### Effective electron masses for a set of crystals that contain germanium

The following table gives calculated values for 11 crystals that contain germanium: the effective electron masses, obtained with LDA in GPAW 26.7.0. Before these calculations, the structures had been relaxed with PBE. Unlike the other columns, the mean atomic mass comes from the formula alone and was not calculated.

| crystal | mean atomic mass (u) | electron mass (mₑ) |
|---|---|---|
| HfGeO4 (P-4m2) | 52.52 | 0.231 |
| Hf2GeO6 (C2) | 58.40 | 0.695 |
| SiGePbN4 (Pm) | 51.99 | 0.255 |
| ZrSi2GeSn2N8 (Pm) | 40.68 | 0.300 |
| HfSiGeSnO8 (P2) | 43.83 | 0.312 |
| GeSnO4 (P-42_1m) | 42.56 | 0.165 |
| SiGeC4N8 (P-43m) | 18.63 | 1.070 |
| SiGeO4 (C2) | 27.45 | 0.583 |
| Hf2GeO6 (C222) | 58.40 | 0.628 |
| Si2GeO6 (C2) | 24.98 | 0.533 |
| Si5GeC6 (P3m1) | 23.76 | 0.455 |

With 1.070 mₑ, the effective electron mass of SiGeC4N8 is the largest in the table. The effective electron mass of GeSnO4, 0.165 mₑ, is the smallest. Comparing the effective electron mass with the mean atomic mass, no clear pattern appears in these data. Averaged over the 3 crystals that contain tin, the effective electron mass comes to 0.259 mₑ, compared with 0.556 mₑ for the rest.